The following table gives change in volume per atom and distance to the site's neighbours for 12 point defects in crystals that contain tin, as calculated by Quantum ESPRESSO 7.5 at the PBEsol level.

| crystal | crystal structure | defect | change in volume (%) | mean distance to neighbours (Å) |
|---|---|---|---|---|
| GeSnO4 | Cmmm | Cl-doped, cell of 24 atoms | 7.30 | 2.42 |
| KInSn | half-Heusler | Pb-doped, cell of 24 atoms | 1.94 | 3.22 |
| Si6SnC7 | R3m | 14.3% B | 1.46 | 2.13 |
| Sn4PbSe5 | I4/mmm | 10% Cl | 0.95 | 3.06 |
| MgCdSn2O6 | R3 | Sb-doped, cell of 40 atoms | 0.83 | 2.04 |
| SiSn | R3m | 4.76% Al | 0.29 | 2.63 |
| Zr2AuIrSn2 | R3m | Ru-doped, cell of 24 atoms | -0.01 | 2.70 |
| Sn4PbTe4S | I4/mmm | 25% Sb | -0.18 | 3.10 |
| K2Mg5Sn3 | I4/mmm | 20% Au | -1.84 | 3.15 |
| SnPb4Se5 | R-3m | 25% Sb | -1.91 | 2.92 |
| Si3Ge3Sn2 | Cm | 25% Ga | -2.96 | 2.43 |
| LiLaSnP2 | Pmmm | 25% Hf | -3.66 | 2.83 |

There is no evident relation between change in volume per atom and distance to the site's neighbours among these crystals.